We calculated the Fermi velocity and volume per atom of 11 crystals with the Heusler structure with LDA in GPAW 26.7.0, and the table summarizes the results.

```
crystal  mean Fermi velocity (×10⁵ m/s)  volume per atom (Å³)
MnFe2Si                            1.32                 10.27
BeGaCo2                            4.06                  9.90
ScGaNi2                            4.86                 12.79
Mn2AuPd                            5.26                 14.59
ScPt2Sn                            6.35                 16.95
Ga2IrRu                            7.19                 13.24
Li2CuBi                            7.44                 15.77
Li2AgBi                            7.59                 17.27
LiGa2Ir                            8.29                 13.32
Li2AuBi                           10.87                 16.97
LiIn2Pt                           10.98                 16.67
```

The Fermi velocity and the volume per atom tend to go together in this table: a higher Fermi velocity usually comes with a larger volume per atom. The trend does not hold for LiGa2Ir and ScPt2Sn. The Fermi velocity is 8.29 ×10⁵ m/s for LiGa2Ir and 6.35 ×10⁵ m/s for ScPt2Sn, while the volume per atom is 13.32 Å³ and 16.95 Å³ respectively, so the volume per atom of LiGa2Ir is smaller. Another exception is found for LiIn2Pt and Li2AgBi. With 10.98 ×10⁵ m/s, LiIn2Pt has a higher Fermi velocity than Li2AgBi with 7.59 ×10⁵ m/s, while the volume per atom of LiIn2Pt (16.67 Å³) is smaller than that of Li2AgBi (17.27 Å³). LiIn2Pt has the highest Fermi velocity in the table (10.98 ×10⁵ m/s), and MnFe2Si the lowest (1.32 ×10⁵ m/s).